## Computed lattice parameter a, maximum zone-centre phonon frequency without LO shift, elastic constant C12 and shear modulus in crystals with the antifluorite structure

The table lists 16 crystals with the antifluorite structure with their lattice parameter a, maximum zone-centre phonon frequency without LO shift, elastic constant C12 and shear modulus, all calculated with PET-OMAD-S in UPET 0.3.1.

```json
[
  {"crystal": "Be2C", "a (Å)": 4.31, "max. phonon at Γ, no LO shift (cm⁻¹)": 687.9, "C12 (GPa)": 17.43, "shear modulus (GPa)": 216.5},
  {"crystal": "Be2B", "a (Å)": 4.56, "max. phonon at Γ, no LO shift (cm⁻¹)": 708.2, "C12 (GPa)": 69.12, "shear modulus (GPa)": 134.7},
  {"crystal": "Na2O", "a (Å)": 5.54, "max. phonon at Γ, no LO shift (cm⁻¹)": 274.3, "C12 (GPa)": 20.82, "shear modulus (GPa)": 29.9},
  {"crystal": "Li2S", "a (Å)": 5.65, "max. phonon at Γ, no LO shift (cm⁻¹)": 379.0, "C12 (GPa)": 17.05, "shear modulus (GPa)": 31.2},
  {"crystal": "Al2Cu", "a (Å)": 5.73, "max. phonon at Γ, no LO shift (cm⁻¹)": 282.5, "C12 (GPa)": 68.90, "shear modulus (GPa)": 53.6},
  {"crystal": "K2O", "a (Å)": 6.33, "max. phonon at Γ, no LO shift (cm⁻¹)": 196.2, "C12 (GPa)": 14.32, "shear modulus (GPa)": 12.5},
  {"crystal": "Cd2Si", "a (Å)": 6.36, "max. phonon at Γ, no LO shift (cm⁻¹)": 180.2, "C12 (GPa)": 54.61, "shear modulus (GPa)": 15.1},
  {"crystal": "In2Pt", "a (Å)": 6.37, "max. phonon at Γ, no LO shift (cm⁻¹)": 137.3, "C12 (GPa)": 82.12, "shear modulus (GPa)": 26.7},
  {"crystal": "Na2Se", "a (Å)": 6.78, "max. phonon at Γ, no LO shift (cm⁻¹)": 173.2, "C12 (GPa)": 13.82, "shear modulus (GPa)": 13.9},
  {"crystal": "Mg2Pb", "a (Å)": 6.83, "max. phonon at Γ, no LO shift (cm⁻¹)": 199.2, "C12 (GPa)": 25.82, "shear modulus (GPa)": 25.3},
  {"crystal": "In2Cd", "a (Å)": 6.83, "max. phonon at Γ, no LO shift (cm⁻¹)": 114.1, "C12 (GPa)": 35.95, "shear modulus (GPa)": 4.8},
  {"crystal": "Ca2Ge", "a (Å)": 7.11, "max. phonon at Γ, no LO shift (cm⁻¹)": 181.7, "C12 (GPa)": 15.57, "shear modulus (GPa)": 18.2},
  {"crystal": "Na2Te", "a (Å)": 7.25, "max. phonon at Γ, no LO shift (cm⁻¹)": 152.7, "C12 (GPa)": 13.19, "shear modulus (GPa)": 9.5},
  {"crystal": "K2Pt", "a (Å)": 7.48, "max. phonon at Γ, no LO shift (cm⁻¹)": 118.1, "C12 (GPa)": -0.97, "shear modulus (GPa)": 13.9},
  {"crystal": "K2Te", "a (Å)": 8.09, "max. phonon at Γ, no LO shift (cm⁻¹)": 108.5, "C12 (GPa)": 7.98, "shear modulus (GPa)": 6.7},
  {"crystal": "Rb2Te", "a (Å)": 8.43, "max. phonon at Γ, no LO shift (cm⁻¹)": 82.6, "C12 (GPa)": 8.04, "shear modulus (GPa)": 5.9}
]
```

Crystals with a higher shear modulus mostly have a higher maximum zone-centre phonon frequency without LO shift as well, though not in every case. One case against the tendency: In2Pt has a shear modulus of 26.7 GPa and K2O one of 12.5 GPa, but the maximum zone-centre phonon frequency without LO shift of In2Pt (137.3 cm⁻¹) is lower than that of K2O (196.2 cm⁻¹). No crystal here has a maximum zone-centre phonon frequency without LO shift above that of Be2B, which is 708.2 cm⁻¹, and none has one below that of Rb2Te, which is 82.6 cm⁻¹.